The table below lists the effective hole mass and layer spacing of 9 sheets that contain selenium. All values were calculated with r2SCAN+D3(BJ) in VASP 6.6.1.

```
crystal        form  hole mass (mₑ)  layer spacing (Å)
WMo2Se3S3  2 layers            1.18             6.4152
Sn2Se3S    3 layers            0.39             6.1815
MoSe2      2 layers            1.33             6.4350
HfSeS      2 layers            0.21             6.1127
GeSn2Se6   2 layers            0.34             6.2043
AlSe       3 layers            0.90             5.6173
W2MoSeS5   2 layers            1.02             6.2952
SnSeS      4 layers            0.42             6.0807
Ga2TeSe    4 layers            2.32             8.2721
```

- The largest effective hole mass is found for Ga2TeSe and the smallest for HfSeS, with values of 2.32 mₑ and 0.21 mₑ.
- There is a general tendency for the effective hole mass and the layer spacing to rise together, so a larger effective hole mass usually comes with a larger layer spacing.
- An exception is AlSe: its effective hole mass is larger than that of GeSn2Se6 (0.90 mₑ against 0.34 mₑ), yet its layer spacing is smaller (5.6173 Å against 6.2043 Å).
- Taking only the 3 crystals that contain tin, the mean effective hole mass comes out as 0.38 mₑ, compared with 1.16 mₑ for the remaining ones.